## Computed volume per atom, effective electron mass and density for crystals of space group I4mm

In a series of VASP calculations with rev-vdW-DF2, the volume per atom, effective electron mass and density were determined for 6 crystals of space group I4mm, and the table summarizes the outcome.

```
crystal    volume per atom (Å³)  electron mass (mₑ)  density (g/cm³)
MgSn3O4                   17.53               0.494              5.3
MgPb3O4                   19.48               0.479              7.6
BePb4Se4S                 26.78               0.355              7.4
SnPb3O4                   19.85               0.322              8.4
Hg2ICl                    31.96               0.309              7.3
GeSn3O4                   17.05               0.281              6.0
```

Comparing the volume per atom with the effective electron mass, we find no consistent pattern in these data.